Each row gives one of 16 point defects in crystals that contain silicon. The columns hold the distance to the site's neighbours, change in volume per atom and maximum gap near the Fermi level, as calculated with HSE06 in VASP 6.6.1.

```
crystal	crystal structure	defect	mean distance to neighbours (Å)	change in volume (%)	max. gap near the Fermi level (eV)
Mg8SiGe3	Pm-3m	Bi-doped, cell of 24 atoms	2.946	2.85	0.2
Si	Cmcm	Fe-doped, cell of 36 atoms	2.279	-0.57	0.8
Si2SnN4	Cc	O-doped, cell of 28 atoms	1.705	0.48	1.5
Mg2Si2AsP3	C2	Bi-doped, cell of 64 atoms	2.688	0.97	1.8
MgSiP2	I-42d	Sb-doped, cell of 64 atoms	2.521	1.15	1.9
SiC	zinc blende	Fe-doped, cell of 54 atoms	1.894	0.12	2.0
Si2N2O	Cmc2_1	25% Sb	2.464	5.30	2.2
SiSn6O8	F-43m	16.7% Ge	1.867	-2.19	2.4
ZnSiO3	R3m	8.33% N	1.818	0.43	2.5
SiN2	Pa-3	Se-doped, cell of 24 atoms	1.968	8.95	2.8
Si3N4	Fd-3m	16.7% Sb	1.982	11.09	3.3
Si3Bi2O9	P6_3/m	Ti-doped, cell of 28 atoms	1.900	-2.86	3.4
SiO2	P6_322	H-doped, cell of 36 atoms	1.781	1.34	4.0
SrSiO3	cubic perovskite	Ca-doped, cell of 40 atoms	2.550	-0.83	4.9
Sc2Si2O7	C2/m	Y-doped, cell of 33 atoms	2.279	1.62	6.5
Y2Si2O7	C2/m	25% Sc	2.146	-3.10	6.7
```

The largest distance to the site's neighbours here is 2.946 Å, for Bi-doped Mg8SiGe3. The smallest is 1.705 Å, for O-doped Si2SnN4. No clear link between change in volume per atom and distance to the site's neighbours appears here. The 3 crystals that contain magnesium have a mean distance to the site's neighbours of 2.718 Å. The others have a mean of 2.049 Å.